Results for crystals that contain phosphorus: band gaps

The table lists the band gaps of 9 crystals that contain phosphorus, calculated with MVS in VASP 6.6.1. A prior relaxation with HSE06 provided the crystal structures for these calculations. Values of mean atomic mass follow from each formula and are not outputs of the calculations.

| crystal | structure | mean atomic mass (u) | band gap (eV) |
|---|---|---|---|
| Al3InP4 | Amm2 | 40.0 | 1.93 |
| Al2In2P3N | Pmm2 | 48.8 | 0.80 |
| ZnSnP2 | I-42d | 61.5 | 1.87 |
| MgVPO6 | Cm | 22.5 | 2.67 |
| BP | wurtzite | 20.9 | 1.11 |
| Al3GaP4 | Amm2 | 34.3 | 2.13 |
| Al3BP4 | Amm2 | 27.0 | 1.43 |
| MgSiP2 | I-42d | 28.6 | 1.82 |
| CdP2 | Pna2_1 | 58.1 | 1.76 |

Of all entries, MgVPO6 has the largest band gap, 2.67 eV, and Al2In2P3N the smallest, 0.80 eV. Across the table, knowing the band gap of a crystal says little about its mean atomic mass.